**Crystals of space group R3m that contain oxygen: density, volume per atom and formation energy**

I ran MACE-MPA-0 calculations in MACE for 13 crystals of space group R3m that contain oxygen, and the table collects the resulting density, volume per atom and formation energy.

| crystal | density (g/cm³) | volume per atom (Å³) | formation energy (eV/atom) |
|---|---|---|---|
| MgAl3GaCdO8 | 4.67 | 10.553 | -2.629 |
| LuGaO3 | 7.50 | 12.966 | -2.526 |
| BaZrO2 | 5.44 | 19.870 | -2.437 |
| ZnAlInO4 | 5.53 | 11.635 | -2.183 |
| Al4BiAs3O12 | 5.10 | 11.944 | -2.159 |
| Zn3AlInO6 | 5.48 | 11.953 | -1.961 |
| MgSnO2 | 4.67 | 15.572 | -1.851 |
| AlCuO2 | 4.40 | 11.568 | -1.791 |
| LaLuCO | 8.64 | 16.418 | -1.707 |
| MgZn2Cd2O5 | 5.42 | 14.095 | -1.594 |
| ZrHf4C4O | 11.52 | 12.528 | -1.379 |
| Na2Li2SO | 1.87 | 15.988 | -1.227 |
| GaAgSO | 6.35 | 14.752 | -0.643 |

The highest density in the table belongs to ZrHf4C4O (11.52 g/cm³), and the lowest to Na2Li2SO (1.87 g/cm³). Comparing the volume per atom with the density across the table, no obvious trend shows up. For reference, the density follows from two numbers: the mean atomic mass in u and the volume per atom in Å³. Divide the first by the second and multiply by 1.6605, and you have the density in g/cm³.